# Transverse speed of sound and elastic constant C12 across crystals of three elements

Below are transverse speed of sound and elastic constant C12 of 10 crystals of three elements, calculated with SevenNet-0 using SevenNet 0.13.0. The mean atomic mass column is taken from the formula, not calculated.

```
crystal                mean atomic mass (u)  transverse speed of sound (km/s)  C12 (GPa)
B2PN (R3m)                               17                              4.96      298.4
NbSiC2 (P6_3mc)                          36                              3.71      135.9
TaNbN2 (P-62m)                           75                              3.65      216.1
Zr3MoN4 (P-6m2)                          53                              3.22      179.8
Rb2Sn2O5 (P4/mmm)                        54                              2.68      109.6
Zr2SeN (P4/mmm)                          69                              2.65      175.7
TiCoSb (half-Heusler)                    76                              2.12       85.5
Ga2SbAs (P-4m2)                          84                              1.86       26.2
Hg3Se2S (I-4m2)                         132                              1.16       29.9
Hg2TeSe (P4/mmm)                        152                              1.05       38.1
```

B2PN has the highest elastic constant C12 (298.4 GPa), Ga2SbAs the lowest (26.2 GPa). Where the elastic constant C12 is higher, the transverse speed of sound is mostly higher as well.

An exception: Zr3MoN4 has a higher elastic constant C12 than NbSiC2 (179.8 GPa, 135.9 GPa), and still its transverse speed of sound is lower (3.22 km/s, 3.71 km/s). Another exception is Hg2TeSe against Ga2SbAs. The elastic constant C12 of Hg2TeSe is higher, 38.1 GPa against 26.2 GPa, but its transverse speed of sound of 1.05 km/s is lower than the 1.86 km/s of Ga2SbAs.